The table below lists mean nearest-neighbour distance and surface energy for 7 films that contain zinc, all calculated with SevenNet-0 in SevenNet.

```
crystal,crystal structure,film,mean nearest-neighbour distance (Å),surface energy (J/m²)
MgZnTe2(11-20),R3m,4.4 Å,2.648,0.199
ZnHgS2(11-20),R3m,5.9 Å,2.361,0.252
Zn3HgS4(010),Cm,9.6 Å,2.348,0.299
Mg3Zn2O5(100),C2/m,12.9 Å,2.032,2.245
ZnO(110),zinc blende,4.9 Å,1.916,0.879
ZnSiO3(100),C2/m,17.6 Å,1.811,1.566
ZnBe3O4(110),Amm2,6.4 Å,1.607,1.043
```

The mean nearest-neighbour distance and the surface energy mostly move in opposite directions in this table. Mg3Zn2O5(100) runs against this tendency: its mean nearest-neighbour distance of 2.032 Å is larger than that of ZnBe3O4(110) (1.607 Å), yet its surface energy, 2.245 J/m², is higher than the 1.043 J/m² of ZnBe3O4(110). Of the crystals listed, Mg3Zn2O5(100) has the highest surface energy, 2.245 J/m², and MgZnTe2(11-20) the lowest, 0.199 J/m². Split by whether they contain oxygen, the crystals give mean surface energies of 1.433 J/m² for the 4 that do and 0.250 J/m² for the others.